## Computed volume per atom, band gap and lattice parameter b for a set of crystals of space group Cmcm that contain iodine

In this example we consider 8 crystals of space group Cmcm that contain iodine. For each of them the volume per atom, band gap and lattice parameter b were calculated at the r2SCAN level using VASP 6.6.1, and the results are collected in the following table.

```
crystal,volume per atom (Å³),band gap (eV),b (Å)
CuI,25.24,0.468,13.725
AuI,28.92,0.000,14.228
AgI,29.02,1.052,13.586
CsCu2I3,36.53,2.632,13.911
TlCdI3,37.52,2.473,14.882
TlI,40.16,2.524,13.095
CsSnI3,45.61,1.942,15.707
CsBaI3,52.98,4.149,16.343
```

Of the crystals in the table, CsBaI3 has the largest band gap, 4.149 eV, and AuI has the smallest, 0.000 eV. When we compare volume per atom and band gap, we find that the two tend to rise together: a larger volume per atom mostly goes with a larger band gap. The trend does not hold for CsSnI3 and CsCu2I3. Although the volume per atom of CsSnI3 is larger (45.61 Å³ compared with 36.53 Å³), its band gap of 1.942 eV is smaller than the 2.632 eV of CsCu2I3. Of the crystals in the table, 3 contain caesium. Their mean band gap is 2.908 eV, whereas the remaining crystals have a mean of 1.303 eV.